# Band gaps of crystals that contain beryllium

Using WC as implemented in FLEUR, we obtain the band gaps of 9 crystals that contain beryllium, shown in the table. A relaxation with r2SCAN provides the crystal structures used here. Only the mean atomic mass derives from the formula itself, not from the calculations.

| crystal | structure | mean atomic mass (u) | band gap (eV) |
|---|---|---|---|
| Be4CdAu3 | R3 | 92.42 | 0.00 |
| BeTe | zinc blende | 68.31 | 1.90 |
| MnBeSe2 | P-4m2 | 55.47 | 0.26 |
| BeSe | zinc blende | 43.99 | 2.51 |
| ZrBeSi | P6_3/mmc | 42.77 | 0.00 |
| Zn3BeS4 | P-43m | 41.67 | 2.65 |
| MgBe2P2 | P-3m1 | 20.86 | 0.64 |
| BeO | P4_2/mnm | 12.51 | 7.08 |
| TiBe12 | I4/mmm | 12.00 | 0.00 |

Across the table, the band gap does not follow the mean atomic mass in any clear way.